**Computed volume per atom, maximum zone-centre phonon frequency without LO shift and formation energy across crystals that contain tantalum**

In this experiment the volume per atom, maximum zone-centre phonon frequency without LO shift and formation energy of 9 crystals that contain tantalum were computed with PBEsol, and the unnamed code was used for all runs. The table collects the results.

| crystal | volume per atom (Å³) | max. phonon at Γ, no LO shift (cm⁻¹) | formation energy (eV/atom) |
|---|---|---|---|
| Ta3VO10 (Pm) | 13.3 | 985 | -2.72 |
| SrTa2PbO6 (P4/mmm) | 13.1 | 672 | -2.53 |
| Ta2AsP (P-6m2) | 16.2 | 381 | -0.82 |
| TiTaVAl5 (P4/mmm) | 15.3 | 351 | -0.31 |
| TaNbMo4 (Cmmm) | 16.0 | 271 | -0.14 |
| TaNbW2 (Heusler) | 16.5 | 236 | -0.07 |
| Ta4Al3Ru (Im-3m) | 16.0 | 321 | 0.03 |
| Ta2Br (C2/m) | 18.6 | 187 | 0.08 |
| ZrTa2CrW2 (C2/m) | 16.9 | 373 | 0.15 |

- The maximum zone-centre phonon frequency without LO shift and the formation energy move mostly in opposite directions: a higher maximum zone-centre phonon frequency without LO shift usually goes with a lower formation energy.
- ZrTa2CrW2 and TaNbMo4 go against this tendency: ZrTa2CrW2 has the higher maximum zone-centre phonon frequency without LO shift (373 cm⁻¹ against 271 cm⁻¹), yet its formation energy is higher, 0.15 eV/atom against -0.14 eV/atom.
- Of all crystals in the table, Ta3VO10 has the highest maximum zone-centre phonon frequency without LO shift, at 985 cm⁻¹, and Ta2Br the lowest, at 187 cm⁻¹.